Ionisation energy, band gap and electron affinity in films with (110) faces, calculated values

Each row gives one of 15 films with (110) faces, with the ionisation energy, band gap and electron affinity calculated with revPBE in GPAW. The crystal structures were relaxed with PBEsol beforehand.

```
crystal           crystal structure                    film  ionisation energy (eV)  band gap (eV)  electron affinity (eV)
AgGaS2(110)                   I-42d                  10.0 Å                    5.85           1.79                    4.06
CsCl(110)                 CsCl type                   8.6 Å                    5.28           4.34                    0.94
Cd2Ge2BiAs3(110)                  –  8 Å, Bi at the surface                    4.29           0.37                    3.92
AlN(110)                zinc blende                  10.8 Å                    5.45           2.66                    2.79
CaYAsS(110)                  P4/mmm                   5.7 Å                    4.04           0.75                    3.29
CdGeAs2(110)                      –  8 Å, As at the surface                    4.86           0.61                    4.25
ZnSe(110)                         –  8 Å, Se at the surface                    5.59           2.05                    3.54
ZrO2(110)                  I4_1/amd                   7.1 Å                    5.77           3.09                    2.69
PbSe(110)                 rock salt                   4.3 Å                    4.49           1.59                    2.90
NiS2(110)                      Pa-3                   3.9 Å                    5.34           0.17                    5.17
Zn2SeO(110)                       –   8 Å, O at the surface                    5.28           0.64                    4.64
NaCl(110)                 rock salt                   7.9 Å                    6.22           4.51                    1.71
ScInN2(110)                  P4/mmm                   9.1 Å                    3.72           0.15                    3.57
GaP(110)                zinc blende                   9.6 Å                    5.22           1.04                    4.18
Zn2TeSe(110)                      –  8 Å, Te at the surface                    4.94           1.81                    3.13
```

NaCl(110) has the largest band gap in the table (4.51 eV). The smallest belongs to ScInN2(110) (0.15 eV). In most cases, a crystal with a larger band gap has a smaller electron affinity. Compared with ScInN2(110), Zn2SeO(110) has the larger band gap (0.64 eV against 0.15 eV) and still the larger electron affinity (4.64 eV against 3.57 eV). AgGaS2(110) and CaYAsS(110) form a further exception: AgGaS2(110) has the larger band gap (1.79 eV against 0.75 eV), yet its electron affinity is larger than that of CaYAsS(110) (4.06 eV against 3.29 eV).